### Crystals that contain gallium: density, Grüneisen parameter, volume per atom and elastic constant C44

We calculate the density, Grüneisen parameter, volume per atom and elastic constant C44 of 15 crystals that contain gallium with PBEsol, using VASP, and collect the results in the table below.

| crystal | structure | density (g/cm³) | Grüneisen parameter at 300 K | volume per atom (Å³) | C44 (GPa) |
|---|---|---|---|---|---|
| GaBN2 | P-4m2 | 5.391 | 1.03 | 8.358 | 214.69 |
| GaAl3N4 | I-42m | 4.011 | 0.76 | 10.697 | 171.88 |
| GaAl3N4 | P-4m2 | 4.010 | 0.79 | 10.699 | 171.39 |
| GaB3P4 | P-43m | 3.476 | 0.73 | 13.498 | 129.53 |
| V2Ga | I4/mmm | 7.052 | 1.45 | 13.469 | 119.21 |
| GaInN2 | R-3m | 8.035 | 2.50 | 10.981 | 107.52 |
| GaPt3 | I4/mcm | 18.445 | 2.55 | 14.741 | 94.81 |
| Ga3AsN2 | I-4m2 | 5.936 | 0.83 | 14.551 | 76.00 |
| Ga3AsP2 | I-4m2 | 4.582 | 0.73 | 20.902 | 62.85 |
| GaPt | P2_13 | 14.918 | 2.61 | 14.738 | 60.96 |
| GaInN2 | R3m | 6.582 | 0.88 | 13.406 | 59.20 |
| GaAs | zinc blende | 5.288 | 0.75 | 22.677 | 55.18 |
| GaAl3As4 | P-43m | 4.087 | 0.58 | 22.870 | 51.99 |
| GaInAsP | R3m | 5.013 | 0.73 | 24.053 | 32.09 |
| GaInCdTe4 | I-4 | 5.867 | 0.69 | 32.644 | 21.60 |

In most cases, a larger Grüneisen parameter goes together with a higher density. Compare GaAl3N4 (P-4m2) with GaInCdTe4: GaAl3N4 (P-4m2) has the larger Grüneisen parameter, 0.79 against 0.69, while its density of 4.010 g/cm³ is lower than the 5.867 g/cm³ of GaInCdTe4.

A further case is GaAl3N4 (I-42m), which has a larger Grüneisen parameter than GaInAsP (0.76 and 0.73) but a density that is lower than the one for GaInAsP (4.011 g/cm³ versus 5.013 g/cm³). The Grüneisen parameter ranges from 0.58 for GaAl3As4 to 2.61 for GaPt. A mean Grüneisen parameter of 0.72 holds for the 5 crystals that contain arsenic, against 1.40 for the remaining ones. With 2.50 and 2.55, GaInN2 (R-3m) and GaPt3 hardly differ in Grüneisen parameter. Their densities, 8.035 g/cm³ and 18.445 g/cm³, differ clearly.